## Table of maximum atomic spin moment and gap between filled and empty levels for point defects in crystals that contain oxygen

The following table holds calculated values of the maximum atomic spin moment and gap between filled and empty levels for 12 point defects in crystals that contain oxygen. The calculations were done with mBEEF in VASP. Before these calculations, the structures were relaxed with HSE06.

```
crystal	crystal structure	defect	max. spin moment of an atom (μB)	gap between filled and empty levels (eV)
BiFeO3	R3c	P-doped, cell of 40 atoms	4.00	1.7
MgO	rock salt	Pd-doped, cell of 54 atoms	1.32	1.8
MgVO3	Cmcm	N-doped, cell of 40 atoms	1.08	1.0
GeO2	P3_121	V-doped, cell of 27 atoms	0.99	0.7
Al2O3	R-3c	Ag-doped, cell of 70 atoms	0.81	1.2
Nb2O5	C2/c	Ge-doped, cell of 28 atoms	0.71	1.0
Na3InP2O8	C2/m	Sn-doped, cell of 56 atoms	0.68	1.0
LiNbO3	R3c	La-doped, cell of 40 atoms	0.55	1.1
SrLu2O4	Cmcm	In-doped, cell of 28 atoms	0.43	0.6
LuVO4	I4_1/amd	4.17% P	0.36	0.8
Ti4Bi2O11	C2/m	P-doped, cell of 34 atoms	0.32	0.5
Si2N2O	Cmc2_1	Au-doped, cell of 40 atoms	0.28	0.9
```

- The gap between filled and empty levels ranges from 0.5 eV for P-doped Ti4Bi2O11 to 1.8 eV for Pd-doped MgO.
- Where the maximum atomic spin moment is larger, the gap between filled and empty levels is mostly larger too.
- This does not hold for V-doped GeO2 and La-doped LiNbO3. The maximum atomic spin moment of V-doped GeO2 is larger (0.99 μB against 0.55 μB), but its gap between filled and empty levels is smaller, at 0.7 eV against 1.1 eV.